The table below lists the mean nearest-neighbour distance and density of states near the Fermi level of 13 crystals that contain silicon, as I calculated them with r2SCAN in the unnamed code.

```json
[
  {"crystal": "Si3Ge4C", "structure": "R3m", "mean nearest-neighbour distance (Å)": 2.25, "DOS within 0.2 eV of the Fermi level (states/eV per atom)": 0.065},
  {"crystal": "Be2Si", "structure": "antifluorite", "mean nearest-neighbour distance (Å)": 2.29, "DOS within 0.2 eV of the Fermi level (states/eV per atom)": 0.122},
  {"crystal": "TaSi3C4", "structure": "P3m1", "mean nearest-neighbour distance (Å)": 1.92, "DOS within 0.2 eV of the Fermi level (states/eV per atom)": 0.277},
  {"crystal": "HfPdSi2", "structure": "Pmc2_1", "mean nearest-neighbour distance (Å)": 2.51, "DOS within 0.2 eV of the Fermi level (states/eV per atom)": 0.283},
  {"crystal": "NiRu2Si6", "structure": "Immm", "mean nearest-neighbour distance (Å)": 2.33, "DOS within 0.2 eV of the Fermi level (states/eV per atom)": 0.301},
  {"crystal": "WSi", "structure": "WC type", "mean nearest-neighbour distance (Å)": 2.51, "DOS within 0.2 eV of the Fermi level (states/eV per atom)": 0.301},
  {"crystal": "Ga2Si3Ge", "structure": "F222", "mean nearest-neighbour distance (Å)": 2.53, "DOS within 0.2 eV of the Fermi level (states/eV per atom)": 0.342},
  {"crystal": "LiHg2Si2", "structure": "P4/mbm", "mean nearest-neighbour distance (Å)": 2.57, "DOS within 0.2 eV of the Fermi level (states/eV per atom)": 0.361},
  {"crystal": "Ti2WSi2", "structure": "P4/mbm", "mean nearest-neighbour distance (Å)": 2.47, "DOS within 0.2 eV of the Fermi level (states/eV per atom)": 0.370},
  {"crystal": "HfTa3Si4", "structure": "Pmmm", "mean nearest-neighbour distance (Å)": 2.60, "DOS within 0.2 eV of the Fermi level (states/eV per atom)": 0.386},
  {"crystal": "ZnNi2Si", "structure": "Heusler", "mean nearest-neighbour distance (Å)": 2.44, "DOS within 0.2 eV of the Fermi level (states/eV per atom)": 0.413},
  {"crystal": "La4InSi4Sn", "structure": "P4/m", "mean nearest-neighbour distance (Å)": 2.82, "DOS within 0.2 eV of the Fermi level (states/eV per atom)": 0.433},
  {"crystal": "ZrTiNb2Si4", "structure": "Pmm2", "mean nearest-neighbour distance (Å)": 2.61, "DOS within 0.2 eV of the Fermi level (states/eV per atom)": 0.453}
]
```

Crystals with a higher density of states near the Fermi level mostly have a larger mean nearest-neighbour distance as well. I note ZnNi2Si and Ga2Si3Ge as one departure from the rule. The density of states near the Fermi level of ZnNi2Si (0.413 states/eV per atom) is higher than that of Ga2Si3Ge (0.342 states/eV per atom), and still its mean nearest-neighbour distance, 2.44 Å, is smaller than 2.53 Å. In this table the highest density of states near the Fermi level belongs to ZrTiNb2Si4, with 0.453 states/eV per atom, and the lowest density of states near the Fermi level to Si3Ge4C, with 0.065 states/eV per atom.